Calculated density of states near the Fermi level, work function and maximum atomic spin moment of films with (110) faces that contain nickel

Using CP2K at the PBE level, we obtain the density of states near the Fermi level, work function and maximum atomic spin moment for 10 films with (110) faces that contain nickel. The table below summarizes them.

| crystal | crystal structure | film | DOS within 0.2 eV of the Fermi level (states/eV per atom) | work function (eV) | max. spin moment of an atom (μB) |
|---|---|---|---|---|---|
| NiCu(110) | CsCl type | 4.0 Å | 1.5 | 5.002 | 0.491 |
| Ni2AuIr(110) | Pmmm | 8.7 Å | 1.4 | 5.250 | 0.574 |
| FeNi3B2(110) | Fmm2 | 7.3 Å | 0.8 | 4.634 | 3.016 |
| MnFeNi2(110) | Pmmm | 4.2 Å | 0.8 | 4.402 | 4.052 |
| CoNiSi2(110) | Pmm2 | 4.4 Å | 0.8 | 4.907 | 0.000 |
| Mn2Fe3Ni5(110) | – | 9 Å, Mn at the surface | 0.8 | 3.774 | 4.175 |
| Al2Fe3Ni5(110) | – | 9 Å, Al at the surface | 0.8 | 4.428 | 2.775 |
| Fe2CoNi(110) | P4/mmm | 4.1 Å | 0.7 | 4.361 | 3.027 |
| Al2CoNi(110) | P4/mmm | 6.1 Å | 0.6 | 4.702 | 0.526 |
| VNi2RuSi4(110) | – | 8 Å, V at the surface | 0.4 | 4.500 | 1.823 |

On the whole, the maximum atomic spin moment falls as the work function rises, although the trend admits exceptions. One exception concerns Ni2AuIr(110) and CoNiSi2(110): Ni2AuIr(110) has the larger work function, 5.250 eV compared with 4.907 eV, but its maximum atomic spin moment, 0.574 μB, is larger than the 0.000 μB of CoNiSi2(110). The maximum atomic spin moment spans a range from 0.000 μB for CoNiSi2(110) to 4.175 μB for Mn2Fe3Ni5(110). The mean maximum atomic spin moment is 3.409 μB among the 5 crystals that contain iron and 0.683 μB among the others.